# Computed formation energy, shear modulus and bulk modulus for crystals that contain carbon

Here are 11 crystals that contain carbon, each with its formation energy, shear modulus and bulk modulus as calculated with MACE-MPA-0 in MACE.

```
crystal	formation energy (eV/atom)	shear modulus (GPa)	bulk modulus (GPa)
Cr2Mo2CN3 (P-6m2)	-0.33	171	388.46
TaNb4CN4 (P3m1)	-0.88	139	357.48
Nb4CN3 (Cm)	-0.82	137	353.97
ZrHf2C2N (P-3m1)	-1.30	185	263.86
Nb6CN2 (P-31c)	-0.74	92	252.32
ZrTa6SiC4 (P-6m2)	-0.52	75	242.77
HfTiWC2 (R3m)	-0.58	96	229.88
NbSi2C3 (Cmc2_1)	0.04	86	162.38
V4ZnPbC2 (P-6m2)	-0.26	67	158.90
CaCd2C3N6 (C2/m)	-0.34	24	80.75
Si9C (Imm2)	0.14	44	75.64
```

The range of bulk modulus runs from 75.64 GPa for Si9C up to 388.46 GPa for Cr2Mo2CN3. There is a clear tendency here. Where the shear modulus is higher, the bulk modulus is usually higher too. Compare ZrHf2C2N and TaNb4CN4. The shear modulus is 185 GPa for ZrHf2C2N and 139 GPa for TaNb4CN4, so ZrHf2C2N has the higher shear modulus. Still, its bulk modulus of 263.86 GPa is lower than the 357.48 GPa of TaNb4CN4. In the table, 6 crystals contain nitrogen. Their mean bulk modulus is 282.81 GPa, compared with 173.91 GPa for the rest.